Band gaps of crystals that contain sulfur

Here we compare band gaps for 9 crystals that contain sulfur. The values come from calculations with PBE+SOC, run in GPAW. The structures were relaxed beforehand with PBE, a different method. Unlike the other values, the mean atomic mass is not computed. It is read off the formula.

| crystal | band gap (eV) | mean atomic mass (u) |
|---|---|---|
| ZnCdSeS (P3m1) | 0.99 | 72.2 |
| Sn2SeS (R-3m) | 0.20 | 87.1 |
| Cd3SeS2 (P3m1) | 0.54 | 80.1 |
| NbTeS (F-43m) | 0.00 | 84.2 |
| KAg2SbS4 (I-42m) | 0.50 | 63.1 |
| ZnS (P6_3mc) | 2.02 | 48.7 |
| YS (rock salt) | 0.00 | 60.5 |
| Zr2InS3 (P-3m1) | 0.00 | 65.6 |
| Zn2SeS (R-3m) | 0.00 | 60.4 |

Compare mean atomic mass with band gap. No clear pattern emerges in this table. Group the crystals by whether they contain zinc. There are 3 that do, with a mean band gap of 1.00 eV. The others have a mean of 0.21 eV.